# Table of minimum direct gaps for crystals that contain oxygen

This table covers 9 crystals that contain oxygen. Their minimum direct gaps were obtained from calculations with PBEsol+D3 in GPAW. The geometries used here come from an earlier relaxation with PBE. The mean atomic mass is given by the composition alone and requires no calculation of the crystal.

| crystal | structure | mean atomic mass (u) | minimum direct gap (eV) |
|---|---|---|---|
| LiAlO2 | P4_12_12 | 16.5 | 4.5 |
| SiO2 | C222_1 | 20.0 | 6.2 |
| SiO2 | P6_222 | 20.0 | 5.7 |
| Al2O3 | R-3c | 20.4 | 5.8 |
| Si2GeO6 | C222 | 25.0 | 4.5 |
| Al2TeO6 | Cmmm | 30.8 | 0.4 |
| MgZn2O3 | Cmc2_1 | 33.8 | 1.3 |
| InCuO2 | R-3m | 52.6 | 0.5 |
| KBiO2 | R-3m | 70.0 | 1.6 |

SiO2 (C222_1) shows the largest minimum direct gap in the table (6.2 eV), while Al2TeO6 shows the smallest minimum direct gap (0.4 eV). In most pairs of crystals, the one whose mean atomic mass is higher has the smaller minimum direct gap. Take KBiO2 and Al2TeO6. The mean atomic mass of KBiO2 is higher, 70.0 u against 30.8 u, but its minimum direct gap, 1.6 eV, is larger than that of Al2TeO6, 0.4 eV. Of the entries, 3 contain silicon. Their minimum direct gap averages 5.5 eV, against 2.4 eV for the others.